Sheets that contain sulfur compared by energy above the bulk, layer spacing, mean nearest-neighbour distance and work function

The table collects PBE+D3(BJ) results from GPAW 26.7.0 for the energy above the bulk, layer spacing, mean nearest-neighbour distance and work function of 7 sheets that contain sulfur.

```
crystal          form  energy above the bulk (J/m²)  layer spacing (Å)  mean nearest-neighbour distance (Å)  work function (eV)
Hf3Te2Se2S2  2 layers                          0.40               6.45                               2.6275               4.921
ReMoS4       2 layers                          0.59               6.03                               2.3860               4.429
TiTaSe2S2    2 layers                          0.58               5.91                               2.4797               5.099
NbWMoS6      2 layers                          0.63               5.90                               2.4116               5.884
ZrMo2S6      2 layers                          0.56               5.86                               2.4228               6.018
GeSeS        4 layers                          0.39               5.86                               2.4784               5.673
HfNbS4       4 layers                          0.54               5.74                               2.4868               5.399
```

NbWMoS6 has the highest energy above the bulk in the table (0.63 J/m²), and GeSeS has the lowest energy above the bulk (0.39 J/m²). The energy above the bulk mostly decreases as the mean nearest-neighbour distance increases: a larger mean nearest-neighbour distance usually comes with a lower energy above the bulk.

Compared with GeSeS, HfNbS4 has a larger mean nearest-neighbour distance (2.4868 Å against 2.4784 Å) but a higher energy above the bulk (0.54 J/m² against 0.39 J/m²), contrary to the trend. For the 3 crystals that contain selenium, we find a mean energy above the bulk of 0.46 J/m². The remaining crystals average 0.58 J/m².